Calculated band gap, effective hole mass and effective electron mass of crystals of space group P3m1

The table lists the band gap, effective hole mass and effective electron mass of 8 crystals of space group P3m1, calculated with PBEsol in GPAW. The crystal structures come from an earlier relaxation with PBE. The mean atomic mass is not a calculated result but follows from the formula.

| crystal | band gap (eV) | mean atomic mass (u) | hole mass (mₑ) | electron mass (mₑ) |
|---|---|---|---|---|
| Na3BiSbCl9 | 2.4 | 51.3 | 0.69 | 0.86 |
| YAlN2 | 1.7 | 36.0 | 1.89 | 0.24 |
| Tl3BiSbCl9 | 2.5 | 90.2 | 0.86 | 0.94 |
| ZnCd5SeS5 | 0.6 | 72.2 | 0.36 | 0.10 |
| AlInP2 | 1.0 | 50.9 | 0.26 | 0.38 |
| CsAu3PCl | 0.5 | 131.7 | 0.32 | 0.16 |
| CsAu3SbCl | 0.7 | 146.8 | 0.32 | 0.20 |
| Mg2Cd2TeSe3 | 0.8 | 79.7 | 0.39 | 0.11 |

The largest effective electron mass in the table belongs to Tl3BiSbCl9, 0.94 mₑ, the smallest to ZnCd5SeS5, 0.10 mₑ. A larger band gap tends to go with a larger effective electron mass. Against this tendency, YAlN2 has a larger band gap than AlInP2 (1.7 eV against 1.0 eV) and yet a smaller effective electron mass (0.24 mₑ against 0.38 mₑ). For the 3 crystals that contain antimony, the mean effective electron mass is 0.67 mₑ. For the rest it is 0.20 mₑ. Not all of these crystals need be makeable, and calculations of this kind cannot tell. Some exist only on paper.